### Maximum atomic spin moment and maximum gap near the Fermi level of point defects in crystals that contain zinc

Listed here are 9 point defects in crystals that contain zinc together with their maximum atomic spin moment and maximum gap near the Fermi level. The calculations used PBEsol as implemented in GPAW 26.7.0.

```
crystal     crystal structure                                                                     defect  max. spin moment of an atom (μB)  max. gap near the Fermi level (eV)
ZnTe                    I-4m2  H interstitial, +1.6% biaxial strain in the (001) plane, cell of 33 atoms                             0.134                               0.558
ZnCr2O4                spinel                                                O vacancy, cell of 27 atoms                             2.722                               0.731
MgZn3O4                    Pm                                                                    12.5% N                             0.188                               0.949
Zn3Cd3SeS5               P3m1                                 Cd vacancy (site 1 of 3), cell of 35 atoms                             0.047                               1.058
MgZnGeSnO6                 R3                                                 Ag-doped, cell of 40 atoms                             0.431                               1.063
Zn4SiSnO8                 I-4                                               Zn vacancy, cell of 27 atoms                             0.185                               1.808
MgZnGe2O6                  R3                                                  B-doped, cell of 40 atoms                             0.142                               2.641
KZn2BCl2O3                R32                                                 Se-doped, cell of 36 atoms                             0.351                               2.966
Rb2CaZnF6              P4/mmm                                               Rb vacancy, cell of 29 atoms                             0.098                               5.046
```

The largest maximum atomic spin moment in the table belongs to the O vacancy in ZnCr2O4, at 2.722 μB, and the smallest to the Cd vacancy in Zn3Cd3SeS5, at 0.047 μB. No clear trend links maximum gap near the Fermi level to maximum atomic spin moment in this set.